### Computed lattice parameter a, band gap and lattice parameter b across crystals of space group P1 that contain sulfur

Listed below are the lattice parameter a, band gap and lattice parameter b of 10 crystals of space group P1 that contain sulfur. The numbers come from calculations with PBE as the method and CP2K 2026.2 as the code.

```
crystal	a (Å)	band gap (eV)	b (Å)
CsRbSb4S8	6.7950	1.229	6.75
HfSnSe2S2	6.2049	0.000	6.60
Hf2Sn2TeSe2S5	7.5497	0.000	7.46
SiGeSO3	4.9607	3.248	5.13
SiGeS3O	5.3637	2.514	5.71
GeSnSb4S8	5.7466	1.189	6.39
Ge2SnS5O	5.6746	1.360	6.24
Ge2SnS2O4	5.0482	1.452	5.98
Hf2Sn2SeS7	6.0749	0.153	6.46
HfSn3TeSe2S5	7.5309	0.000	7.65
```

Crystals with a larger lattice parameter a tend to have a larger lattice parameter b as well. Hf2Sn2TeSe2S5 and HfSn3TeSe2S5 go against this tendency: Hf2Sn2TeSe2S5 has the larger lattice parameter a (7.5497 Å against 7.5309 Å), yet its lattice parameter b is smaller, 7.46 Å against 7.65 Å. The largest lattice parameter a in this set belongs to Hf2Sn2TeSe2S5 (7.5497 Å) and the smallest to SiGeSO3 (4.9607 Å). A mean lattice parameter a of 5.3588 Å is found for the 5 crystals that contain germanium, compared with 6.8311 Å for all others. With PBE, calculated band gaps tend to come out smaller than the measured values. Calculations of this kind do not show whether all of these crystals can be made, and some of them exist only on paper.